Calculated elastic constant C44 and elastic constant C11 of crystals of space group R-3m

Listed: 13 crystals of space group R-3m, with their elastic constant C44 and elastic constant C11 from MACE-MPA-0 calculations in MACE.

```
crystal     C44 (GPa)  C11 (GPa)
Ni3RuSi8           40     194.00
NbMo3             133     418.52
Mg3ZnGe2O8         79     278.47
LiSbTe2            16      57.42
CoNiGe4            44     175.20
In4C3              19     121.71
ZrSn3S8            20      72.91
Pt3Ru2             63     491.50
Al6As2C3           29     149.15
Zn2GaIn3O8         55     221.97
CuMo               52     238.96
TaCu               44     199.70
Al2PN              73     146.28
```

Of all entries, Pt3Ru2 has the highest elastic constant C11 and LiSbTe2 the lowest: 491.50 GPa and 57.42 GPa. The elastic constant C11 tends to be higher where the elastic constant C44 is higher. Al2PN and TaCu go against this. Al2PN has the higher elastic constant C44 (73 GPa against 44 GPa), yet its elastic constant C11 is lower: 146.28 GPa against 199.70 GPa. Mg3ZnGe2O8 and Pt3Ru2 also depart from the tendency: the elastic constant C44 of Mg3ZnGe2O8, 79 GPa, is higher than that of Pt3Ru2, 63 GPa, but the elastic constant C11 of Mg3ZnGe2O8, 278.47 GPa, is lower than that of Pt3Ru2, 491.50 GPa.